**Crystals that contain indium: mean nearest-neighbour distance and formation energy**

The table below gives the mean nearest-neighbour distance and formation energy of 11 crystals that contain indium, which I calculated with r2SCAN in VASP 6.6.1.

| crystal | structure | mean nearest-neighbour distance (Å) | formation energy (eV/atom) |
|---|---|---|---|
| Nb2GaInO8 | P2 | 1.935 | -2.57 |
| NaInF2 | R-3m | 2.186 | -2.37 |
| GaInO3 | R-3 | 1.989 | -1.96 |
| LiInO | P4/mmm | 2.153 | -1.26 |
| YGaIn4N6 | P3 | 2.088 | -0.48 |
| Ga3InP4 | P-4m2 | 2.391 | -0.46 |
| GaIn4Sb4As | Imm2 | 2.709 | -0.24 |
| In2Co | P4/mmm | 2.660 | 0.03 |
| AlIn2BSb4 | Cm | 2.536 | 0.08 |
| InNiAg2 | P3m1 | 2.689 | 0.16 |
| In2Si | antifluorite | 2.906 | 0.25 |

At the top end of formation energy is In2Si with 0.25 eV/atom. At the bottom end is Nb2GaInO8 with -2.57 eV/atom. I see a general tendency for mean nearest-neighbour distance and formation energy to increase together.

NaInF2 goes against this. Its mean nearest-neighbour distance is larger than that of YGaIn4N6 (2.186 Å against 2.088 Å), yet its formation energy is lower (-2.37 eV/atom against -0.48 eV/atom). I find a mean formation energy of -1.93 eV/atom for the 3 crystals that contain oxygen and of -0.38 eV/atom for the remainder.